# The maximum shift of a host atom and maximum gap near the Fermi level of point defects in crystals that contain sulfur

Using rev-vdW-DF2 in Quantum ESPRESSO, we calculated the maximum shift of a host atom and maximum gap near the Fermi level of 6 point defects in crystals that contain sulfur, and the results are collected in the table below.

| crystal | crystal structure | defect | max. shift of a host atom (Å) | max. gap near the Fermi level (eV) |
|---|---|---|---|---|
| ZrHf2Se4S2 | P3m1 | Zr-on-Hf antisite (next to 3 S and 3 Se), cell of 36 atoms | 0.02 | 0.285 |
| ZrHfS4 | P-3m1 | O interstitial, cell of 25 atoms | 0.92 | 0.855 |
| WS2 | P6_3/mmc | S vacancy, cell of 23 atoms | 0.05 | 0.428 |
| PbS | P6_3mc | F interstitial, cell of 37 atoms | 0.49 | 0.283 |
| WMoSe2S2 | P-6m2 | Se-on-S antisite, cell of 24 atoms | 0.03 | 0.876 |
| W3MoSe3S5 | Pm | S-on-Se antisite (next to 3 W), cell of 24 atoms | 0.03 | 0.941 |

As far as this table goes, the maximum gap near the Fermi level and the maximum shift of a host atom seem to be unrelated.